Here we collect shear modulus, volume per atom, Poisson's ratio and Debye temperature of 12 crystals of space group Pmm2, each value calculated with EAM using LAMMPS 22 Jul 2025.

```
crystal	shear modulus (GPa)	volume per atom (Å³)	Poisson's ratio	elastic Debye temperature (K)
Ni2PdPt	37	12.74	0.41	238.67
Cu2AgAu	33	14.73	0.38	226.29
Fe2Ni2AuPt3	52	13.04	0.38	256.42
Ag2AuPd	38	16.30	0.38	224.88
Cu4Ag3Pt	35	14.34	0.37	245.07
Fe8Co4NiPd3	44	12.23	0.37	321.03
Fe2NiPd	42	12.52	0.37	309.04
Fe3Co4Pd4Pt	56	12.86	0.36	323.60
Co6CuPd	56	11.73	0.35	362.22
FeNi2Pd	51	12.23	0.35	335.26
Co3Ni3Cu2	72	11.20	0.31	422.65
CoNi2Cu	76	11.17	0.30	433.28
```

We see a general tendency for a higher Debye temperature to go with a lower Poisson's ratio. Compare Ni2PdPt with Ag2AuPd: the Debye temperature of Ni2PdPt is higher (238.67 K against 224.88 K), and still its Poisson's ratio is higher, at 0.41 against 0.38. Among these crystals, CoNi2Cu shows the highest Debye temperature (433.28 K), while Ag2AuPd shows the lowest (224.88 K).